Here are the effective electron mass and minimum direct gap I calculated for 6 crystals with the cubic perovskite structure, using LDA as implemented in FLEUR. Before these calculations, the structures were relaxed with r2SCAN. The mean atomic mass follows from the formula of each crystal and is not one of the calculated results.

```
crystal,electron mass (mₑ),mean atomic mass (u),minimum direct gap (eV)
KCdF3,0.44,42,4.58
CaHfO3,0.48,53,3.76
CaZrO3,0.50,36,3.52
CaLiBr3,0.44,57,3.18
CaTiO3,0.52,27,2.26
KPbCl3,0.25,71,1.87
```

The effective electron mass and the mean atomic mass broadly run against each other here, so that a larger effective electron mass usually comes with a lower mean atomic mass. CaHfO3 and KCdF3 go against the trend. With an effective electron mass of 0.48 mₑ, CaHfO3 lies above KCdF3 at 0.44 mₑ, while its mean atomic mass is higher, at 53 u against 42 u. Among the crystals that contain oxygen, of which there are 3, the mean effective electron mass comes to 0.50 mₑ. The other crystals have a mean of 0.38 mₑ.